## Calculated density and mean nearest-neighbour distance for crystals that contain germanium

Listed here are 8 crystals that contain germanium together with their density and mean nearest-neighbour distance, which were obtained from CHGNet 0.3.0 calculations in the chgnet package. As for the mean atomic mass, it is fixed by the formula and does not depend on the calculations.

| crystal | density (g/cm³) | mean atomic mass (u) | mean nearest-neighbour distance (Å) |
|---|---|---|---|
| MnGeO3 (R-3) | 5.33 | 35.11 | 1.946 |
| Si15Ge (Amm2) | 2.49 | 30.87 | 2.368 |
| SiGe (Pmma) | 3.79 | 50.36 | 2.402 |
| Ni3IrSi2Ge2 (I4mm) | 9.00 | 71.22 | 2.405 |
| SiGe2 (Imm2) | 4.22 | 57.78 | 2.442 |
| WMoSi3Ge (Amm2) | 8.57 | 72.78 | 2.610 |
| Ta3SiGe5 (C2) | 10.68 | 103.79 | 2.651 |
| GeTe (wurtzite) | 4.97 | 100.11 | 2.867 |

At the upper end of the range of mean nearest-neighbour distance lies GeTe with 2.867 Å, and at the lower end MnGeO3 with 1.946 Å. In most cases, a higher mean atomic mass goes together with a larger mean nearest-neighbour distance. One deviation concerns MnGeO3 and Si15Ge, where the mean atomic mass is higher for MnGeO3 (35.11 u, compared with 30.87 u for Si15Ge) but the mean nearest-neighbour distance of MnGeO3 (1.946 Å) is smaller than that of Si15Ge (2.368 Å).